# Computed work function and density of states near the Fermi level of selected films with (11-20) faces

For 12 films with (11-20) faces, the work function and density of states near the Fermi level were calculated with r2SCAN+SOC using the unnamed plane-wave code, and the results are given below. All structures used here had first been relaxed with r2SCAN.

```
crystal          crystal structure    film  work function (eV)  DOS within 0.2 eV of the Fermi level (states/eV per atom)
Ta6Nb(11-20)                   R-3  12.3 Å               4.212                                                      1.352
RuMo(11-20)                WC type   5.5 Å               4.362                                                      1.042
ThCu2(11-20)                P6/mmm  10.8 Å               3.712                                                      0.815
ScInCu(11-20)             P6_3/mmc   9.0 Å               4.341                                                      0.776
ScTe(11-20)              NiAs type  14.1 Å               3.358                                                      0.741
NbWCN(11-20)                  P3m1   4.4 Å               4.181                                                      0.723
ThPb(11-20)                   R-3m   8.7 Å               3.160                                                      0.679
TaSi2(11-20)                P6_222   4.0 Å               4.618                                                      0.566
TaNbC2(11-20)                 R-3m   4.7 Å               4.085                                                      0.493
NbGe2(11-20)                P6_222   3.3 Å               4.413                                                      0.346
YZrN2(11-20)                  R-3m  13.2 Å               2.295                                                      0.340
NbWSi2C4(11-20)               P3m1   6.3 Å               4.253                                                      0.173
```

The work function of TaSi2(11-20), 4.618 eV, is the largest value in the table, and that of YZrN2(11-20), 2.295 eV, is the smallest. In this table, the work function and the density of states near the Fermi level show no clear relation. The work function is almost equal for NbWCN(11-20) and NbWSi2C4(11-20), at 4.181 eV and 4.253 eV, while the density of states near the Fermi level differs clearly, at 0.723 states/eV per atom and 0.173 states/eV per atom.